For this exercise we computed the minimum optical phonon frequency, shear modulus and maximum zone-centre phonon frequency without LO shift of 11 crystals of space group C2/m with PET-MAD-S 1.6+D3(BJ), using UPET 0.3.1, and collected the results in the following table.

```
crystal,min. optical phonon at Γ (cm⁻¹),shear modulus (GPa),"max. phonon at Γ, no LO shift (cm⁻¹)"
Bi4Te2Se3S,37,19,183
InSe,57,16,227
Hf4TiSe10,-39,25,271
MgZnCl4,93,14,329
Zr2Hf3S10,48,24,339
TiSn4S10,-27,22,362
Nb2Sn3S10,37,24,362
YSc2InN4,131,123,606
Sc4InN5,145,146,608
Y6AlGaN8,11,88,625
Sr2NbInN4,-221,93,639
```

Of all the crystals here, Sc4InN5 has the highest shear modulus (146 GPa), while MgZnCl4 has the lowest (14 GPa). There is a general tendency in the table for the maximum zone-centre phonon frequency without LO shift to increase as the shear modulus increases. Contrary to this tendency, Hf4TiSe10 has a higher shear modulus than TiSn4S10 (25 GPa against 22 GPa), while its maximum zone-centre phonon frequency without LO shift is lower (271 cm⁻¹ against 362 cm⁻¹). A mean shear modulus of 112 GPa is found for the 4 crystals that contain nitrogen, against 21 GPa for all the others. Where the table gives a negative phonon frequency, the frequency is in fact imaginary, and we take this as a sign that the structure is not stable as it stands.